**Density of states near the Fermi level and formation energy in a set of crystals of two elements**

For 10 crystals of two elements, the density of states near the Fermi level and formation energy were calculated with PBEsol using the unnamed code, and the results are collected in the table below.

```
crystal,DOS within 0.2 eV of the Fermi level (states/eV per atom),formation energy (eV/atom)
LaS2 (P4/nmm),0.17,-1.88
CaPd2 (cubic Laves),0.57,-0.68
Ta5As4 (I4/m),0.35,-0.56
Ni2Si (I4/mmm),0.41,-0.43
Al3Cu5 (Cmmm),0.23,-0.20
V3Pd (Pm-3n),1.61,-0.16
NaPb3 (Cu3Au type),0.51,-0.13
VSb2 (I4/mcm),0.83,-0.13
NiCl (rock salt),0.80,0.01
NaSb (zinc blende),1.85,0.70
```

The highest density of states near the Fermi level in the table belongs to NaSb (1.85 states/eV per atom). The lowest density of states near the Fermi level belongs to LaS2 (0.17 states/eV per atom). As a rule, though not without exceptions, the crystals with a higher density of states near the Fermi level are also those with a higher formation energy. CaPd2 and Al3Cu5 illustrate an exception: the density of states near the Fermi level of CaPd2 (0.57 states/eV per atom) is higher than that of Al3Cu5 (0.23 states/eV per atom), but the formation energy of CaPd2 (-0.68 eV/atom) is lower than that of Al3Cu5 (-0.20 eV/atom).